For 16 crystals of space group Im-3m that contain oxygen, the table gives the density and volume per atom that the unnamed code yields at the PBE level. The mean atomic mass does not come from the calculations but follows from the formula.

```
crystal   mean atomic mass (u)  density (g/cm³)  volume per atom (Å³)
MgO3                        18              3.3                  9.14
Sn3O                        93              6.6                 23.26
Cu3O                        52              6.9                 12.41
PdGe3O4                     49              6.8                 11.91
Ni3O                        48              7.0                 11.36
Pb3O                       159              9.8                 27.10
OsO3                        60             11.0                  8.99
Ir3O                       148             16.2                 15.15
Ti16N15O                    31              5.4                  9.61
Ta4O                       148             14.4                 17.05
SrIn4O3                     74              6.1                 20.35
GaO3                        29              5.4                  9.01
La3O                       108              7.2                 25.02
TeO4                        38              5.6                 11.44
TaW3O4                     100             14.6                 11.34
SiO3                        19              3.7                  8.53
```

At 27.10 Å³, the volume per atom of Pb3O exceeds that of every other crystal here, and at 8.53 Å³, the volume per atom of SiO3 falls below all the rest. A higher mean atomic mass tends to go with a larger volume per atom in this set. OsO3 and TeO4 run against this tendency: OsO3 has the higher mean atomic mass of the two (60 u against 38 u), yet its volume per atom, 8.99 Å³, is smaller than that of TeO4, 11.44 Å³. A similar exception appears for TaW3O4 and Cu3O: the mean atomic mass of TaW3O4 is higher than that of Cu3O (100 u against 52 u), but the volume per atom of TaW3O4 is smaller (11.34 Å³ against 12.41 Å³).